### Results for crystals of three elements: band gap, mean nearest-neighbour distance and density of states near the Fermi level

For 9 crystals of three elements, the band gap, mean nearest-neighbour distance and density of states near the Fermi level were calculated with r2SCAN in VASP 6.6.1. The results are given below.

```
crystal            band gap (eV)  mean nearest-neighbour distance (Å)  DOS within 0.2 eV of the Fermi level (states/eV per atom)
GaIn3Te4 (Pmmm)            0.000                               3.0627                                                      0.423
AgSbTe2 (R-3m)             0.000                               3.0268                                                      0.195
AlInP2 (P4/mmm)            0.000                               2.6451                                                      0.473
LaGa2Ni (Cmmm)             0.000                               2.6326                                                      0.653
Sc2Ni2Sn (P4/mbm)          0.000                               2.6128                                                      0.608
GeSn2C (P-4m2)             0.000                               2.3645                                                      0.094
InAgO (P4/mmm)             0.000                               2.2801                                                      0.150
Ta4NbC5 (R-3m)             0.000                               2.2303                                                      0.334
Cr2AlB2 (Cmmm)             0.000                               2.0146                                                      0.496
```

The largest and smallest values of mean nearest-neighbour distance are found for GaIn3Te4 (3.0627 Å) and Cr2AlB2 (2.0146 Å) respectively. The data give no clear connection between mean nearest-neighbour distance and density of states near the Fermi level. The mean nearest-neighbour distance is almost equal for GaIn3Te4 and AgSbTe2, at 3.0627 Å and 3.0268 Å. Their density of states near the Fermi level differs clearly, with 0.423 states/eV per atom against 0.195 states/eV per atom.